## Computed outward shift of the neighbours, defect formation energy and maximum gap near the Fermi level for point defects in crystals that contain tin

The table below lists the outward shift of the neighbours, defect formation energy and maximum gap near the Fermi level of 10 point defects in crystals that contain tin, all calculated with PBEsol in VASP.

\begin{tabular}{lrrrrr}
\hline
crystal & crystal structure & defect & mean outward shift of neighbours (Å) & defect formation energy (eV) & max. gap near the Fermi level (eV) \\
\hline
AlSnHN2 & P-6m2 & Al-on-Sn antisite, cell of 30 atoms & -0.101 & -0.9 & 0.211 \\
MgSnN2 & R3m & N vacancy (next to 3 Mg and 1 Sn), cell of 27 atoms & 0.126 & 0.8 & 0.730 \\
Sn4Se5S3 & Cm & Se-on-Sn antisite (next to 3 S and 3 Se), cell of 24 atoms & -0.033 & 1.7 & 0.249 \\
Zr2AuIrSn2 & R3m & Au vacancy, cell of 23 atoms & -0.126 & 2.7 & 0.684 \\
InCuSn2P4 & I-4 & In vacancy, cell of 31 atoms & -0.295 & 3.0 & 0.244 \\
SiSn3O8 & R-3 & O vacancy (next to 3 Sn), cell of 23 atoms & -0.078 & 3.3 & 1.271 \\
Si5SnC6 & C2 & C-on-Si antisite (site 1 of 3), cell of 36 atoms & -0.222 & 4.0 & 1.293 \\
HfSnO4 & Cmmm & Sn-on-Hf antisite, cell of 24 atoms & 0.005 & 5.6 & 2.163 \\
ZnCdSn2O6 & R3 & Cd vacancy, cell of 39 atoms & 0.056 & 5.7 & 1.346 \\
TiSn3O8 & Cmmm & Sn vacancy (site 1 of 2), cell of 23 atoms & 0.168 & 11.6 & 1.559 \\
\hline
\end{tabular}

Crystals with a larger maximum gap near the Fermi level mostly have a higher defect formation energy as well. Compare the N vacancy in MgSnN2 with the In vacancy in InCuSn2P4. The maximum gap near the Fermi level is larger for the N vacancy in MgSnN2, 0.730 eV against 0.244 eV, and still the defect formation energy of the N vacancy in MgSnN2 is lower: 0.8 eV against 3.0 eV. No crystal here has a defect formation energy above that of the Sn vacancy in TiSn3O8, 11.6 eV, and none falls below that of the Al-on-Sn antisite in AlSnHN2, −0.9 eV.

The defects are neutral, and their energies refer to atoms exchanged with the pure elements.